Films with (11-20) faces compared by work function and density of states near the Fermi level

Below are 13 films with (11-20) faces with their work function and density of states near the Fermi level, as calculated using GPAW with PBE.

```
crystal	crystal structure	film	work function (eV)	DOS within 0.2 eV of the Fermi level (states/eV per atom)
Ir(11-20)	hcp	5.5 Å	4.9	1.7
Sc4Zr2Al3(11-20)	–	7 Å, Zr at the surface	4.0	1.5
AuPd(11-20)	R-3m	8.6 Å	5.0	1.0
TiMoC(11-20)	P3m1	7.5 Å	3.5	0.8
CoNiPt2Si2(11-20)	R3m	7.7 Å	5.0	0.7
NbMo2N3(11-20)	–	9 Å, Nb at the surface	4.0	0.7
TiTaAlC(11-20)	R3m	4.6 Å	3.8	0.6
Nb2BP(11-20)	P6_3/mmc	6.7 Å	4.2	0.6
CoNiSi4(11-20)	R-3m	5.7 Å	4.9	0.6
HfTiC2(11-20)	R-3m	4.8 Å	3.8	0.5
Ta5Mo2N7(11-20)	–	10 Å, Mo at the surface	4.4	0.5
In2SbP(11-20)	R-3m	4.0 Å	4.7	0.3
Si3GeSnC3(11-20)	P3m1	5.1 Å	4.5	0.2
```

Mean work function: 3.7 eV for the 3 crystals that contain titanium, 4.6 eV for all others. There is no evident trend linking work function to density of states near the Fermi level in the data below.